**Single layers: computed electron affinity, maximum atomic spin moment and mean nearest-neighbour distance**

The table lists 6 single layers. For each, the electron affinity, maximum atomic spin moment and mean nearest-neighbour distance come from LDA calculations run in GPAW.

```
crystal	electron affinity (eV)	max. spin moment of an atom (μB)	mean nearest-neighbour distance (Å)
MnSnP2Se5S	4.5	3.9	2.2687
MnSnP2Se4S2	4.5	3.9	2.2354
MnSnP2S6	4.7	4.0	2.1680
Cr2SiGeTe6	4.9	2.7	2.5269
CrGeTe3	4.9	2.7	2.5598
CrCl3	5.0	2.6	2.2963
```

The mean electron affinity is 4.6 eV for the 3 crystals that contain sulfur and 4.9 eV for the remainder. Crystals with a larger maximum atomic spin moment mostly have a smaller electron affinity, though not without exceptions. An exception is MnSnP2S6: its maximum atomic spin moment is larger than that of MnSnP2Se5S (4.0 μB against 3.9 μB), yet its electron affinity is larger (4.7 eV against 4.5 eV).